# A table of mean nearest-neighbour distance and maximum atomic spin moment for films with (001) faces

Using PBEsol in the unnamed plane-wave code, we calculated the mean nearest-neighbour distance and maximum atomic spin moment of 18 films with (001) faces, and the results are listed below.

```
crystal             crystal structure                     film  mean nearest-neighbour distance (Å)  max. spin moment of an atom (μB)
Co3Ni(001)                          –  14 Å, Ni at the surface                               2.4161                              1.69
Co3Ni2Pt(001)                I4_1/amd                    5.3 Å                               2.5033                              1.99
Sr2CrO4(001)                   I4/mmm                   18.8 Å                               2.0814                              1.48
MnSi(001)                       P2_13                    4.5 Å                               2.3333                              2.58
Sr2VO4(001)                    I4/mmm                    6.3 Å                               2.1168                              0.54
Co4Ru(001)                       C2/m                   15.8 Å                               2.4253                              1.65
Ta2NbV2Si2Ge2(001)                  –   13 Å, V at the surface                               2.5868                              0.63
VCr2As2I2(001)                   C2/m                   12.2 Å                               2.5499                              2.95
Fe(001)                           bcc                   12.7 Å                               2.4038                              2.84
Mn2Fe3(001)                         –  13 Å, Mn at the surface                               2.3873                              3.28
FeCoMoB4(001)                       –  12 Å, Co at the surface                               1.9241                              0.74
MnCoMoB4(001)                       –  12 Å, Mn at the surface                               1.9366                              0.93
NiPt3(001)                       C2/c                    4.4 Å                               2.6130                              0.99
CoCu3(001)                       Cmcm                    7.0 Å                               2.3984                              1.67
NiPd(001)                        C2/m                    4.3 Å                               2.4478                              0.83
FeCo(001)                           –   8 Å, Fe at the surface                               2.3785                              2.82
FeNi(001)                           –   9 Å, Fe at the surface                               2.4239                              2.79
Co3B(001)                        Pnma                    8.7 Å                               1.9705                              1.55
```

At the top end of the maximum atomic spin moment range sits Mn2Fe3(001) with 3.28 μB, and at the bottom end sits Sr2VO4(001) with 0.54 μB. No clear pattern connects maximum atomic spin moment with mean nearest-neighbour distance across the table. The 5 crystals that contain iron have a mean maximum atomic spin moment of 2.49 μB. The rest average 1.50 μB.